# Table of volume per atom, effective electron mass and minimum direct gap for crystals that contain tellurium

For each of 8 crystals that contain tellurium, the following table gives the volume per atom, effective electron mass and minimum direct gap as calculated with PBEsol in VASP 6.6.1.

| crystal | volume per atom (Å³) | electron mass (mₑ) | minimum direct gap (eV) |
|---|---|---|---|
| Zn3CdTe4 (P3m1) | 29.5 | 0.078 | 0.89 |
| Mg4TeS3 (Cm) | 24.9 | 0.249 | 1.85 |
| KNaLi2Te2 (Pmma) | 26.9 | 0.240 | 2.00 |
| K4TeO5 (P-1) | 16.7 | 0.480 | 1.98 |
| CdTe (P6_3mc) | 34.2 | 0.056 | 0.66 |
| GePb2Te2S (P3m1) | 28.2 | 0.132 | 0.47 |
| Mg6TeSe2S3 (Cm) | 25.3 | 0.220 | 1.96 |
| Mg2ZnHgTe4 (Cm) | 32.3 | 0.096 | 0.88 |

With 34.2 Å³, CdTe shows the largest volume per atom in the table, while the smallest volume per atom, 16.7 Å³, belongs to K4TeO5. Moving to entries with a larger effective electron mass, one usually finds that the volume per atom is smaller. An exception is KNaLi2Te2: its effective electron mass (0.240 mₑ) is larger than that of Mg6TeSe2S3 (0.220 mₑ), yet its volume per atom, 26.9 Å³, is larger than that of Mg6TeSe2S3 (25.3 Å³).